# Crystals that contain magnesium: minimum direct gap, density and mean nearest-neighbour distance

For this table we took 11 crystals that contain magnesium and ran AM05 calculations in VASP 6.6.1 to get their minimum direct gap, density and mean nearest-neighbour distance. The mean atomic mass was simply worked out from each formula and was not part of the calculated results.

```
crystal      structure  minimum direct gap (eV)  mean atomic mass (u)  density (g/cm³)  mean nearest-neighbour distance (Å)
Mg3As2           P-3m1                      0.9                 44.55              3.5                                 2.67
MgSiP2           I-42d                      1.2                 28.58              2.3                                 2.32
MgCd2Se2S         Imm2                      1.3                 73.19              4.6                                 2.53
CaMgPI             R3m                      2.3                 55.56              3.5                                 2.81
Mg4TeSe2S           Pm                      1.9                 51.85              3.2                                 2.54
Mg2Ag2CS          P4mm                      0.4                 51.40              4.8                                 2.23
MgO          rock salt                      4.7                 20.15              3.6                                 2.11
Lu2MgSe4        spinel                      1.4                 98.59              6.2                                 2.64
MgTe       zinc blende                      2.4                 75.95              3.7                                 2.80
MgO           wurtzite                      3.5                 20.15              2.8                                 1.98
Mg3Sb2           P-3m1                      1.1                 63.29              4.1                                 2.88
```

For mean nearest-neighbour distance, the range ran from 1.98 Å for MgO (wurtzite) up to 2.88 Å for Mg3Sb2. On the whole, mean nearest-neighbour distance and mean atomic mass moved together here. Where the mean nearest-neighbour distance was larger, the mean atomic mass was mostly higher. Take Mg3As2 and MgCd2Se2S. Mg3As2 had a larger mean nearest-neighbour distance (2.67 Å vs. 2.53 Å) but a lower mean atomic mass (44.55 u vs. 73.19 u), which went against the trend. For Mg3As2 and Lu2MgSe4 the mean nearest-neighbour distance was practically the same (2.67 Å and 2.64 Å), while the mean atomic mass was not, with 44.55 u for Mg3As2 and 98.59 u for Lu2MgSe4.